Calculations with vdW-DF-cx in SIESTA provided the band gap and lattice parameter a of 8 crystals of space group P-4m2 that contain germanium, which are listed in the table below.

```
crystal  band gap (eV)  a (Å)
ZrGeO4            0.76  3.469
Si7Ge             0.52  3.899
Si3Ge             0.35  3.921
Si2GeSn           0.17  4.115
NbGe2Sn           0.00  4.253
GeSnPb2           0.00  4.663
Ge2SnPb           0.00  4.447
VGe2Sn            0.00  4.281
```

Splitting the table by whether the crystals contain tin gives a mean band gap of 0.03 eV for those 5 and 0.54 eV for the rest. The table shows a tendency for the band gap to be smaller in crystals whose lattice parameter a is larger.